The table below lists the Fermi velocity and lattice parameter a of 6 crystals of space group Fm-3m, calculated with MS2 in GPAW.

```
crystal  mean Fermi velocity (×10⁵ m/s)  a (Å)
Mo3Si                               4.7   6.16
Os3Si                               2.9   6.02
Cu3Sb                               6.5   6.12
Li3Au                               7.3   6.24
AlCu3                              11.9   5.77
Li3Hg                               8.2   6.48
```

Os3Si shows the lowest Fermi velocity (2.9 ×10⁵ m/s), and AlCu3 the highest (11.9 ×10⁵ m/s). In this set of crystals, the Fermi velocity and the lattice parameter a do not appear to be related in any clear way.